**Maximum atomic spin moment, surface energy and work function for a set of films with (100) faces that contain nickel**

The table lists the maximum atomic spin moment, surface energy and work function of 9 films with (100) faces that contain nickel, calculated with PBEsol in VASP.

```
crystal         crystal structure    film  max. spin moment of an atom (μB)  surface energy (J/m²)  work function (eV)
FeNi(100)                    C2/m  16.2 Å                             2.756                  2.295                5.00
FeCo2Ni2(100)                C2/m   7.1 Å                             2.663                  2.845                4.72
LiNiO2(100)                  C2/m   7.1 Å                             0.651                  1.216                6.45
Mn2NiSi(100)                I-4m2   3.6 Å                             3.653                  2.489                4.00
Fe2Ni3(100)                  C2/m   7.1 Å                             2.894                  2.725                4.41
Fe2Ni5(100)                  C2/m  10.0 Å                             2.736                  2.638                4.91
Fe3Ni2Pt(100)                C2/m  11.5 Å                             2.982                  2.584                4.31
Fe4Ni(100)                   C2/m  11.5 Å                             2.782                  3.103                4.24
Mn2CoNiP2(100)             Pmn2_1   6.8 Å                             3.170                  2.312                4.66
```

The largest work function belongs to LiNiO2(100) (6.45 eV), the smallest to Mn2NiSi(100) (4.00 eV). The work function mostly falls as the maximum atomic spin moment rises: a larger maximum atomic spin moment tends to come with a smaller work function. The trend fails for Mn2CoNiP2(100) against Fe4Ni(100). With the larger maximum atomic spin moment (3.170 μB against 2.782 μB), Mn2CoNiP2(100) has the larger work function (4.66 eV against 4.24 eV). FeNi(100) and FeCo2Ni2(100) form one more exception, as FeNi(100) has the larger maximum atomic spin moment of the two (2.756 μB and 2.663 μB) but a larger work function (5.00 eV and 4.72 eV).